This table collects the calculated shear modulus, elastic constant C44, elastic constant C33 and density of 7 crystals that contain indium. All values come from SevenNet-0 calculations carried out in SevenNet.

```
crystal,structure,shear modulus (GPa),C44 (GPa),C33 (GPa),density (g/cm³)
Al2In2Sb2PN,P3m1,10.3,10.78,86,4.7
InBP2,P-4m2,15.1,33.59,145,4.4
In3TlP4,P3m1,24.5,20.43,80,5.2
InCo2Ni,I4/mmm,29.4,41.19,178,9.1
YAlIn2N4,P3m1,41.3,32.52,197,5.4
AlInCo2Cu2,P3m1,41.3,45.91,212,7.7
AlIn4N5,I4/mmm,78.2,92.30,226,7.5
```

There is a general tendency for a higher shear modulus to be accompanied by a higher elastic constant C33. Compare In3TlP4 with Al2In2Sb2PN: the shear modulus is 24.5 GPa for In3TlP4 and 10.3 GPa for Al2In2Sb2PN, so higher for In3TlP4, whereas the elastic constant C33 of In3TlP4, 80 GPa, is lower than that of Al2In2Sb2PN, 86 GPa. The mean shear modulus is 16.6 GPa for the 3 crystals that contain phosphorus and 47.5 GPa for the remainder.